Exercise: distance to the site's neighbours and change in volume per atom for a set of point defects in crystals that contain sulfur

Using MACE 0.3.16 with MACE-MPA-0, the distance to the site's neighbours and change in volume per atom were calculated for each of 18 point defects in crystals that contain sulfur, and the table records the results.

| crystal | crystal structure | defect | mean distance to neighbours (Å) | change in volume (%) |
|---|---|---|---|---|
| ZnS | P6_3mc | 4.17% N | 1.9814 | -1.8 |
| MgZn5S6 | P3m1 | 6.67% Ga | 2.3376 | -0.2 |
| CuInS2 | P-4m2 | 10% Zn | 2.3824 | -1.4 |
| SnS2 | Fd-3m | 25% Cu | 2.4099 | -3.6 |
| Zn3TeSeS | Imm2 | Ga-doped, cell of 30 atoms | 2.4366 | 0.4 |
| CdS | I-4m2 | 6.25% Mn, +2% biaxial strain in the (001) plane | 2.4430 | -0.9 |
| K2MnS2 | Ibam | 12.5% As | 2.4658 | 1.2 |
| CuSbS2 | Pnma | Hf-doped, cell of 32 atoms | 2.4867 | -1.5 |
| GaCuS2 | I-42d | 25% Hg | 2.5459 | 3.9 |
| Cu2ZnSnS4 | I-4 | Bi-doped, cell of 40 atoms | 2.7186 | 3.8 |
| ScTlS2 | P6_3/mmc | 25% Sn | 2.7225 | 2.0 |
| Ge2TeS | Pm | Sb-doped, +0.8% biaxial strain in the (001) plane, cell of 32 atoms | 2.7563 | 0.7 |
| MgS | P6_3mc | Br-doped, cell of 48 atoms | 2.8210 | 0.6 |
| GeS | R3m | 6.25% Sb, −3% biaxial strain in the (0001) plane | 2.8593 | 7.2 |
| Ca2CdHgS4 | P3m1 | Cl-doped, cell of 32 atoms | 2.9432 | 1.5 |
| CaS | rock salt | 12.5% Bi | 3.0214 | 6.9 |
| EuS | rock salt | 25% Sb | 3.0408 | 11.9 |
| NbTl3S4 | I-43m | 16.7% Hg | 3.4442 | 2.8 |

As a rule, though not without exceptions, the crystals with the larger change in volume per atom were also those with the larger distance to the site's neighbours. For GaCuS2 with 25% Hg compared with Br-doped MgS, the tendency was reversed. The change in volume per atom was 3.9 % against 0.6 %, while the distance to the site's neighbours was 2.5459 Å against 2.8210 Å, so GaCuS2 with 25% Hg had the larger change in volume per atom and still the smaller distance to the site's neighbours. Reading down the column, we found the largest change in volume per atom for EuS with 25% Sb (11.9 %) and the smallest change in volume per atom for SnS2 with 25% Cu (-3.6 %).